In this example, 10 crystals of space group P-6m2 are compared. Their mean nearest-neighbour distance, density and formation energy were calculated with r2SCAN, using VASP. The mean atomic mass is not calculated in the same way as the other columns. It is obtained from the formula alone.

```
crystal   mean nearest-neighbour distance (Å)  mean atomic mass (u)  density (g/cm³)  formation energy (eV/atom)
V4P2O                                   2.098                    40            5.157                      -0.897
V4AsC2Cl                                2.183                    42            5.809                      -0.640
GeSnO4                                  1.768                    43            2.878                      -1.503
NaLiSe2                                 2.657                    47            3.485                      -0.991
ZnMoN2                                  2.100                    47            7.827                      -0.107
Ni2SeS                                  2.412                    57            6.678                      -0.305
Ag4B3C                                  2.030                    59            7.532                       0.524
TiMoSiGe                                2.582                    61            6.573                      -0.275
VWC2                                    2.043                    65            9.459                      -0.235
K3Ag3Bi2                                3.082                   107            5.623                      -0.031
```

The formation energy ranges from -1.503 eV/atom for GeSnO4 to 0.524 eV/atom for Ag4B3C. When the crystals are compared in pairs, the one with the higher density usually also has the higher formation energy. An exception to this tendency is formed by Ni2SeS and K3Ag3Bi2. The density of Ni2SeS is higher (6.678 g/cm³ against 5.623 g/cm³), yet its formation energy (-0.305 eV/atom) is lower than that of K3Ag3Bi2 (-0.031 eV/atom). Another exception is seen when VWC2 is compared with Ag4B3C. Although the density of VWC2 is higher (9.459 g/cm³ versus 7.532 g/cm³), the formation energy of VWC2 is lower, with -0.235 eV/atom against 0.524 eV/atom.